## Gap between filled and empty levels and maximum atomic spin moment of point defects in crystals that contain gallium

Calculated values (AM05, VASP) of the gap between filled and empty levels and maximum atomic spin moment for 7 point defects in crystals that contain gallium follow. Relaxation of the structures was done first, with r2SCAN.

```
crystal    crystal structure                        defect  gap between filled and empty levels (eV)  max. spin moment of an atom (μB)
Al2GaInO6                 R3    Mo-doped, cell of 40 atoms                                     0.153                               2.4
InGaZnO4                 R3m    Fe-doped, cell of 49 atoms                                     0.500                               3.9
AlGa2InO6                 R3  Al vacancy, cell of 39 atoms                                     0.000                               0.4
GaCuSe2                I-42d    Nb-doped, cell of 40 atoms                                     0.000                               1.2
YGa2InN4                 I-4    Ca-doped, cell of 32 atoms                                     0.000                               0.2
GaSb             zinc blende    Zr-doped, cell of 32 atoms                                     0.000                               0.5
AlGaTeS2                Imm2    Bi-doped, cell of 30 atoms                                     0.456                               0.5
```

As a rule, a larger gap between filled and empty levels goes with a larger maximum atomic spin moment, though not in every case. The tendency fails for Bi-doped AlGaTeS2 and Nb-doped GaCuSe2. Although Bi-doped AlGaTeS2 has the larger gap between filled and empty levels (0.456 eV against 0.000 eV), its maximum atomic spin moment is smaller (0.5 μB against 1.2 μB). Of all entries, Fe-doped InGaZnO4 has the largest maximum atomic spin moment, at 3.9 μB, and Ca-doped YGa2InN4 the smallest, at 0.2 μB. For the 3 crystals that contain oxygen, the mean maximum atomic spin moment is 2.2 μB, against 0.6 μB for the others.